### Exercise: volume per atom and density across crystals that contain arsenic

The table below lists the calculated volume per atom and density of 12 crystals that contain arsenic, obtained with PET-OMat-S in UPET 0.3.1. The mean atomic mass is not a calculated result: it follows directly from the formula.

```
crystal      structure  volume per atom (Å³)  density (g/cm³)  mean atomic mass (u)
HfTiOs2As2        Amm2                 15.97            13.11                   126
Hf4As4C         I4/mmm                 25.88             7.31                   114
NaHgAs          P4/nmm                 24.98             6.62                   100
In4As2PN            P1                 24.91             5.45                    82
Ga4AsPN2            Pm                 16.73             5.12                    52
Sc2ZrAs2Se2       Pmmm                 22.83             5.08                    70
Ga2In2AsP3        Fmm2                 24.28             4.59                    67
Ga8As3P5            Pm                 21.93             4.44                    59
Si3As4           P-43m                 22.09             4.12                    55
Al3GaSbAs3        Ima2                 25.21             4.09                    62
KAs2HO6         P2_1/c                 14.22             3.34                    29
Ca6AsPN2        P4/mmm                 21.37             2.91                    37
```

- Next, set mean atomic mass against density. On the whole, the crystals with a higher mean atomic mass are those with a higher density.
- Al3GaSbAs3 runs against this trend. Its mean atomic mass is higher than that of Ga4AsPN2 (62 u against 52 u), yet its density is lower (4.09 g/cm³ against 5.12 g/cm³).
- Comparing Al3GaSbAs3 with Ga4AsPN2, we see that Al3GaSbAs3 has the heavier atoms and yet the lower density. This follows from the room they take up, 25.21 Å³ per atom against 16.73 Å³, because density is mean atomic mass over volume per atom.
- Of all entries, HfTiOs2As2 shows the highest density (13.11 g/cm³), while Ca6AsPN2 shows the lowest (2.91 g/cm³).